# Density, mean nearest-neighbour distance and lattice parameter c for a set of crystals of the CdI2 type

For 8 crystals of the CdI2 type, density, mean nearest-neighbour distance and lattice parameter c were calculated with SevenNet-0 using SevenNet. The results are given below.

```
crystal	density (g/cm³)	mean nearest-neighbour distance (Å)	c (Å)
V2C	5.74	2.022	4.52
Ta2C	14.75	2.194	4.96
Nb2C	7.64	2.202	4.97
Nb2B	7.26	2.270	5.08
BaGe2	5.42	2.883	5.23
NiTe2	7.48	2.597	5.34
CoIr2	18.39	2.624	6.41
HfTe2	7.88	2.896	6.69
```

HfTe2 has the largest lattice parameter c, at 6.69 Å. V2C has the smallest, at 4.52 Å. Crystals with a larger mean nearest-neighbour distance tend to have a larger lattice parameter c as well. The tendency does not hold for BaGe2 compared with NiTe2. With mean nearest-neighbour distance values of 2.883 Å and 2.597 Å, their lattice parameters c are 5.23 Å and 5.34 Å, so the lattice parameter c of BaGe2 is smaller. The mean lattice parameter c is 4.82 Å among the 3 crystals that contain carbon and 5.75 Å among the rest. The series V2C 4.52 Å, Nb2C 4.97 Å, Ta2C 4.96 Å shows no steady trend in lattice parameter c, although only one element changes down its group.